## Crystals of space group P-4m2: shear moduli

For 19 crystals of space group P-4m2 we calculated shear moduli with LDA, using SIESTA 5.4.2, and collected the results in the table. The mean atomic mass is not a result of the calculations. It follows directly from the formula.

\begin{tabular}{lrr}
\hline
crystal & shear modulus (GPa) & mean atomic mass (u) \\
\hline
SiC3 & 272 & 16.03 \\
AlBN2 & 193 & 16.45 \\
B2AsP & 144 & 31.88 \\
HfTaC2 & 69 & 95.87 \\
MoSiC2 & 63 & 37.01 \\
LiAgGeN2 & 56 & 43.09 \\
Ga2AsP & 50 & 61.34 \\
Al2AsP & 44 & 39.96 \\
LiAgPbN2 & 35 & 70.00 \\
ZnSnAs2 & 32 & 83.48 \\
GaAlSb2 & 32 & 85.06 \\
In2AsP & 31 & 83.88 \\
YGaN2 & 30 & 46.66 \\
FeCoTe2 & 29 & 92.49 \\
InAlSb2 & 27 & 96.33 \\
In3CuP2Te2 & 26 & 90.64 \\
In2BiSb & 18 & 140.09 \\
Cd2SeS & 17 & 83.96 \\
MgCdSe2 & 15 & 73.66 \\
\hline
\end{tabular}

The shear modulus and the mean atomic mass tend to move in opposite directions: a higher shear modulus usually comes with a lower mean atomic mass. Compare HfTaC2 with YGaN2. With 69 GPa, HfTaC2 has a higher shear modulus than YGaN2 (30 GPa), and still its mean atomic mass of 95.87 u is higher than that of YGaN2, which is 46.66 u. Another case that does not fit is FeCoTe2 compared with MgCdSe2. With 29 GPa, FeCoTe2 has a higher shear modulus than MgCdSe2 with 15 GPa, and still the mean atomic mass of FeCoTe2 (92.49 u) is higher than that of MgCdSe2 (73.66 u). The 3 crystals that contain carbon have a mean shear modulus of 135 GPa. The others average 49 GPa. For the shear modulus, the two ends of the table are MgCdSe2 at 15 GPa and SiC3 at 272 GPa. Replacing one element by its heavier group neighbours, as in B2AsP 144 GPa, Al2AsP 44 GPa, Ga2AsP 50 GPa, In2AsP 31 GPa, moves the shear modulus in both directions.